Calculated electron affinity, mean nearest-neighbour distance and band gap of films with (001) faces

In the following table, 8 films with (001) faces are compared by their electron affinity, mean nearest-neighbour distance and band gap, as calculated with PW91 in SIESTA.

| crystal | crystal structure | film | electron affinity (eV) | mean nearest-neighbour distance (Å) | band gap (eV) |
|---|---|---|---|---|---|
| MgO(001) | rock salt | 8.4 Å | 1.37 | 2.127 | 3.8 |
| BaO2(001) | I4/mmm | 10.4 Å | 1.66 | 1.913 | 2.5 |
| Mg2ZnO3(001) | Immm | 18.1 Å | 2.58 | 2.098 | 1.5 |
| ZnS2(001) | Pa-3 | 6.0 Å | 3.72 | 2.231 | 1.5 |
| TiO2(001) | P4_2/mnm | 4.4 Å | 3.92 | 1.881 | 1.3 |
| Lu2Sc2SO5(001) | – | 12 Å, S at the surface | 4.05 | 2.175 | 1.6 |
| Lu2Sc2SeO5(001) | – | 12 Å, Se at the surface | 4.37 | 2.191 | 0.4 |
| GaN(001) | – | 8 Å, Ga at the surface | 4.44 | 2.112 | 0.2 |

As a rule, though with some exceptions, the band gap is smaller for crystals whose electron affinity is larger. The tendency does not hold for Lu2Sc2SO5(001) and Mg2ZnO3(001): Lu2Sc2SO5(001) has the larger electron affinity of the two, 4.05 eV against 2.58 eV, but its band gap, 1.6 eV, is larger than that of Mg2ZnO3(001), 1.5 eV.